Calculated values of band gap, maximum atomic spin moment and density are reported here for 14 crystals that contain gadolinium. All calculations used LDA as implemented in VASP.

| crystal | band gap (eV) | max. spin moment of an atom (μB) | density (g/cm³) |
|---|---|---|---|
| GdGa3O6 (R3) | 2.9 | 6.779 | 7.4 |
| LaGdB8C4 (I4/mmm) | 0.0 | 6.524 | 5.7 |
| GdRu2 (cubic Laves) | 0.0 | 6.787 | 11.7 |
| GdN (rock salt) | 0.0 | 6.805 | 9.7 |
| La3GdO6 (P3m1) | 3.1 | 6.778 | 7.4 |
| LaGdO3 (P3m1) | 3.1 | 6.778 | 7.9 |
| BaGd (CsCl type) | 0.0 | 6.831 | 6.3 |
| Gd2O3 (P-3m1) | 2.8 | 6.778 | 8.9 |
| GdSb (rock salt) | 0.0 | 6.772 | 8.1 |
| GdScO3 (P3m1) | 3.0 | 6.765 | 6.9 |
| NaGdS2 (R-3m) | 1.6 | 6.766 | 4.7 |
| GdSc (CsCl type) | 0.0 | 6.820 | 6.6 |
| GdZn (CsCl type) | 0.0 | 6.881 | 8.7 |
| GdAu (CsCl type) | 0.0 | 6.755 | 13.2 |

GdAu has the highest density, at 13.2 g/cm³. NaGdS2 has the lowest, at 4.7 g/cm³. Sorting the entries by density does not produce any clear trend in band gap.